## Films with (010) faces: calculated band gap and ionisation energy

For 12 films with (010) faces, the table gives the band gap and ionisation energy. These values come from calculations with HSE06@PBE, carried out in GPAW. The crystal structures were relaxed beforehand with r2SCAN.

| crystal | crystal structure | film | band gap (eV) | ionisation energy (eV) |
|---|---|---|---|---|
| PbSnS2(010) | Amm2 | 6.1 Å | 1.348 | 5.1 |
| HgP4(010) | P2_1/c | 7.8 Å | 1.044 | 5.2 |
| LiInSe2(010) | Pna2_1 | 12.6 Å | 2.722 | 6.6 |
| SiGeO4(010) | Cmmm | 9.2 Å | 4.049 | 8.9 |
| KSeCN(010) | Pbcm | 13.4 Å | 4.646 | 6.2 |
| SrSnS2(010) | P2_1/c | 5.8 Å | 2.386 | 4.2 |
| Al5SbAs3P(010) | Cm | 4.1 Å | 2.619 | 6.1 |
| LiBO2(010) | P2_1/c | 6.6 Å | 6.828 | 7.7 |
| Al2GaInSb2P2(010) | Cm | 8.3 Å | 1.483 | 5.0 |
| Al6SbAs3P2(010) | Cm | 6.1 Å | 1.554 | 5.7 |
| Mg2Zn4Te3S3(010) | Cm | 12.4 Å | 2.579 | 6.0 |
| KClO3(010) | P2_1/m | 8.4 Å | 6.742 | 7.7 |

Of all the crystals listed, SiGeO4(010) has the highest ionisation energy (8.9 eV) and SrSnS2(010) the lowest (4.2 eV). If we compare the ionisation energy with the band gap, we find that the two rise together for the most part. One exception is HgP4(010) compared with SrSnS2(010). Although the ionisation energy of HgP4(010) is higher, at 5.2 eV against 4.2 eV, its band gap of 1.044 eV is smaller than the 2.386 eV of SrSnS2(010). The 3 crystals that contain oxygen have a mean ionisation energy of 8.1 eV, the others one of 5.6 eV.